Below are 7 films with (010) faces that contain nitrogen. For each, the table gives surface energy and mean nearest-neighbour distance, calculated with PET-OMat-S in UPET 0.3.1.

```
crystal,crystal structure,film,surface energy (J/m²),mean nearest-neighbour distance (Å)
GaIn3N4(010),Cm,7.0 Å,1.2,2.022
ZrTi2N3(010),Immm,8.8 Å,1.1,2.105
ScAl3N4(010),Cm,6.4 Å,1.7,1.859
In4As2PN(010),Cm,8.3 Å,0.4,2.380
ZrTi3N4(010),C2/m,4.6 Å,2.6,2.040
HfNb2CN2(010),Imm2,6.6 Å,1.2,2.175
ScAlN2(010),Pna2_1,6.8 Å,1.7,1.894
```

Surface energy spans from 0.4 J/m² for In4As2PN(010) to 2.6 J/m² for ZrTi3N4(010). So ZrTi3N4(010) has the highest surface energy and In4As2PN(010) the lowest surface energy. There is a tendency here. Crystals with a higher surface energy mostly show a smaller mean nearest-neighbour distance. ZrTi3N4(010) goes against this. Its surface energy is higher than that of ScAl3N4(010), 2.6 J/m² against 1.7 J/m². Yet its mean nearest-neighbour distance is larger: 2.040 Å against 1.859 Å.